# Change in volume per atom and distance to the site's neighbours in a set of zirconium-doped crystals that contain chromium

For 6 zirconium-doped crystals that contain chromium, I calculated change in volume per atom and distance to the site's neighbours with PBEsol in Quantum ESPRESSO, and the table collects them.

```
crystal   crystal structure                      defect  change in volume (%)  mean distance to neighbours (Å)
Nb2Cr2CN               P4mm  Zr-doped, cell of 24 atoms                   1.2                             2.21
CrN               rock salt  Zr-doped, cell of 32 atoms                   3.1                             2.15
TaNbCr4               F-43m  Zr-doped, cell of 24 atoms                   1.0                             2.90
HfCr3N4               Pm-3m  Zr-doped, cell of 32 atoms                   1.8                             2.22
NbCr2           cubic Laves  Zr-doped, cell of 24 atoms                   1.0                             2.90
V3Cr                  Fm-3m  Zr-doped, cell of 32 atoms                   2.0                             2.63
```

Mean distance to the site's neighbours: 2.19 Å for the 3 crystals that contain nitrogen, 2.81 Å for all the others. Crystals with a larger change in volume per atom mostly have a smaller distance to the site's neighbours, though not in every case. Not every crystal follows the trend. For Zr-doped V3Cr the change in volume per atom is 2.0 %, larger than the 1.2 % of Zr-doped Nb2Cr2CN, and still its distance to the site's neighbours (2.63 Å) is larger than that of Zr-doped Nb2Cr2CN (2.21 Å).